Antimony-doped crystals and their calculated distance to the site's neighbours and substitution energy

For 12 antimony-doped crystals, the distance to the site's neighbours and substitution energy were calculated with PBEsol, using the unnamed plane-wave code. The results are given in the table below.

\begin{tabular}{lrrrr}
\hline
crystal & crystal structure & defect & mean distance to neighbours (Å) & substitution energy (eV) \\
\hline
Sr3Ti2O7 & I4/mmm & Sb-doped, cell of 48 atoms & 1.97 & 6.283 \\
MgSe & zinc blende & Sb-doped, cell of 54 atoms & 2.81 & 4.142 \\
TiS2 & I4\_1/amd & Sb-doped, cell of 24 atoms & 2.56 & 3.709 \\
Cu3PS4 & Pmn2\_1 & Sb-doped, cell of 32 atoms & 2.48 & 2.097 \\
MnSe & Immm & Sb-doped, +2\% biaxial strain in the (11-20) plane, cell of 36 atoms & 2.75 & 1.930 \\
SnPb5Te4S2 & Pm & Sb-doped, cell of 24 atoms & 3.00 & 1.096 \\
Cd2AsBr & P3m1 & Sb-doped, cell of 36 atoms & 2.62 & 0.959 \\
Ti3Co3SiGe2 & P-6 & Sb-doped, cell of 27 atoms & 2.65 & 0.918 \\
TiVTe4 & – & Sb-doped, sheet, cell of 36 atoms & 2.77 & 0.916 \\
Zr5Si3 & P6\_3/mcm & Sb-doped, cell of 48 atoms & 2.98 & 0.425 \\
ThNi2Ge2 & I4/mmm & Sb-doped, +0.75\% biaxial strain in the (001) plane, cell of 25 atoms & 2.58 & 0.246 \\
La2CuO4 & I4/mmm & Sb-doped, cell of 35 atoms & 2.12 & -0.719 \\
\hline
\end{tabular}

The substitution energy is highest for Sb-doped Sr3Ti2O7, at 6.283 eV, and lowest for Sb-doped La2CuO4, at -0.719 eV. No clear connection between the distance to the site's neighbours and the substitution energy can be seen among these crystals. Although the distance to the site's neighbours of Sb-doped TiS2 (2.56 Å) is close to that of Sb-doped ThNi2Ge2 (2.58 Å), their substitution energy differs clearly: 3.709 eV against 0.246 eV. The defects are neutral, and their energies refer to atoms exchanged with the pure elements.